# Crystals that contain oxygen: refractive index and effective hole mass

For 13 crystals that contain oxygen, the refractive index and effective hole mass were calculated with r2SCAN+D3(BJ) in the unnamed plane-wave code and are given in the table. Prior to these calculations, the structures had been relaxed with r2SCAN.

| crystal | long-wavelength refractive index | hole mass (mₑ) |
|---|---|---|
| MgSc2GeO6 (P2_1/c) | 2.1 | 1.30 |
| LiNbO3 (R3c) | 2.2 | 1.94 |
| Th4Se3SO4 (I4mm) | 2.7 | 0.39 |
| La4C4S3O (Cm) | 2.3 | 2.51 |
| Ba3SrO8 (Immm) | 1.8 | 2.85 |
| Th4SeS3O4 (I4mm) | 2.6 | 0.43 |
| Lu2SO2 (Ima2) | 2.2 | 1.72 |
| BaSr3O8 (Immm) | 1.8 | 2.57 |
| TiGeN2O (Cc) | 2.1 | 1.93 |
| Ca2LaTaO6 (C2/m) | 2.0 | 2.28 |
| Sc2NbSbO8 (Cm) | 2.0 | 6.30 |
| SiGe2SnO8 (C2) | 1.7 | 3.16 |
| Mg2GeSnO6 (R3) | 1.9 | 1.87 |

A refractive index of 2.7 is calculated for Th4Se3SO4, the highest value in the table. The lowest, 1.7, belongs to SiGe2SnO8. Crystals with a higher refractive index tend to have a smaller effective hole mass.

An exception is La4C4S3O: its refractive index is higher than that of Mg2GeSnO6 (2.3 against 1.9), yet its effective hole mass is larger (2.51 mₑ against 1.87 mₑ). A further exception is found for Sc2NbSbO8 and BaSr3O8: the refractive index of Sc2NbSbO8 is higher (2.0 against 1.8), yet its effective hole mass is larger than that of BaSr3O8 (6.30 mₑ against 2.57 mₑ). Crystals that contain sulfur, 4 in number, have a mean refractive index of 2.5. For the others the mean is 2.0.